GPAW calculations with PBE gave the mean nearest-neighbour distance and formation energy of the 10 crystals that contain ruthenium set out in the table. The column of mean atomic mass comes from the chemical formula, not from the calculations.

| crystal | mean atomic mass (u) | mean nearest-neighbour distance (Å) | formation energy (eV/atom) |
|---|---|---|---|
| RuBC (P-6m2) | 41.30 | 1.924 | 0.52 |
| CoNi2RuSi8 (P4mm) | 41.84 | 2.344 | -0.38 |
| Sr2RuSnO6 (C2/m) | 49.10 | 2.118 | -1.94 |
| Al3Ru2 (I4/mmm) | 56.62 | 2.562 | -0.67 |
| Al5CuRuW (P4/mmm) | 60.42 | 2.646 | -0.29 |
| ZrNiRuSi2 (I-4m2) | 61.43 | 2.458 | -0.78 |
| TiCuRu2 (P4/mmm) | 78.39 | 2.616 | -0.16 |
| Co2RuMo (P4/mmm) | 78.72 | 2.596 | 0.00 |
| NiRu (R-3m) | 79.88 | 2.590 | 0.16 |
| TaAlRu2 (Heusler) | 102.52 | 2.678 | -0.71 |

Taken across the table, the crystals with the larger mean nearest-neighbour distance mostly show the higher mean atomic mass too. Compare Al5CuRuW and NiRu. Although Al5CuRuW has the larger mean nearest-neighbour distance (2.646 Å, with 2.590 Å for NiRu), its mean atomic mass is lower, at 60.42 u against 79.88 u. The largest mean nearest-neighbour distance in the table belongs to TaAlRu2 (2.678 Å), and the smallest to RuBC (1.924 Å).